We calculated the band gap, electron affinity and ionisation energy of 10 sheets that contain tin with HSE06@PBE, using GPAW 26.7.0, and list them in the table. All structures had been relaxed with r2SCAN+D3(BJ) before the properties were calculated with a different method.

```json
[
  {"crystal": "SnF4", "form": "4 layers", "band gap (eV)": 5.83, "electron affinity (eV)": 6.8, "ionisation energy (eV)": 12.60},
  {"crystal": "SnH4N2F2", "form": "2 layers", "band gap (eV)": 4.81, "electron affinity (eV)": 2.0, "ionisation energy (eV)": 6.81},
  {"crystal": "SnO2", "form": "single layer", "band gap (eV)": 4.42, "electron affinity (eV)": 5.2, "ionisation energy (eV)": 9.66},
  {"crystal": "HfSn2S6", "form": "2 layers", "band gap (eV)": 1.88, "electron affinity (eV)": 5.3, "ionisation energy (eV)": 7.20},
  {"crystal": "PtSnS4", "form": "2 layers", "band gap (eV)": 1.84, "electron affinity (eV)": 4.8, "ionisation energy (eV)": 6.64},
  {"crystal": "ZrSn3S8", "form": "single layer", "band gap (eV)": 1.81, "electron affinity (eV)": 5.4, "ionisation energy (eV)": 7.25},
  {"crystal": "PtSnSe2S2", "form": "3 layers", "band gap (eV)": 1.60, "electron affinity (eV)": 4.6, "ionisation energy (eV)": 6.22},
  {"crystal": "SnPbI6", "form": "single layer", "band gap (eV)": 1.52, "electron affinity (eV)": 5.2, "ionisation energy (eV)": 6.67},
  {"crystal": "SnSe2", "form": "parallel, Se over Se", "band gap (eV)": 1.37, "electron affinity (eV)": 5.1, "ionisation energy (eV)": 6.44},
  {"crystal": "GeSn3Se8", "form": "2 layers", "band gap (eV)": 0.97, "electron affinity (eV)": 5.3, "ionisation energy (eV)": 6.29}
]
```

At 12.60 eV, the ionisation energy of SnF4 is the highest in the table. At the other end stands PtSnSe2S2, whose ionisation energy of 6.22 eV is the lowest. The band gap and the ionisation energy largely go together: a larger band gap usually comes with a higher ionisation energy. Not every pair fits, however. Compared with ZrSn3S8, SnH4N2F2 has the larger band gap, 4.81 eV against 1.81 eV, and still its ionisation energy of 6.81 eV is lower than the 7.25 eV of ZrSn3S8. PtSnSe2S2 and SnSe2 also go against the tendency. With 1.60 eV for PtSnSe2S2 and 1.37 eV for SnSe2, PtSnSe2S2 has the larger band gap, and yet its ionisation energy of 6.22 eV is lower than that of SnSe2 at 6.44 eV.